### Band gap, electron affinity and surface energy of films with (100) faces

The band gap, electron affinity and surface energy of 9 films with (100) faces in this table come from LDA calculations in CP2K.

```
crystal,crystal structure,film,band gap (eV),electron affinity (eV),surface energy (J/m²)
Al2O3(100),C2/m,11.4 Å,4.5,2.647,0.940
ZrO2(100),P4_2/nmc,5.4 Å,2.5,2.465,2.037
BSbO4(100),I-4,12.0 Å,2.4,4.345,1.195
AlGa4Sb5(100),Imm2,4.3 Å,1.0,3.971,0.564
SnPb2S3(100),Immm,8.3 Å,0.9,3.773,0.403
GaIn2N3(100),Cmc2_1,15.6 Å,0.5,5.005,1.735
Sc2AlN3(100),C2/m,13.8 Å,0.4,3.934,3.316
In3As2P(100),C2,6.3 Å,0.3,4.787,0.739
B3AsN2(100),Imm2,4.3 Å,0.2,5.713,1.400
```

Of all crystals here, B3AsN2(100) has the largest electron affinity and ZrO2(100) the smallest. A smaller band gap is mostly found in crystals whose electron affinity is larger. Compare BSbO4(100) and SnPb2S3(100): the electron affinity is larger for BSbO4(100) (4.345 eV, against 3.773 eV), but the band gap is larger (2.4 eV, against 0.9 eV). Among the 3 crystals that contain oxygen, the mean electron affinity is 3.152 eV. Among the others it is 4.530 eV.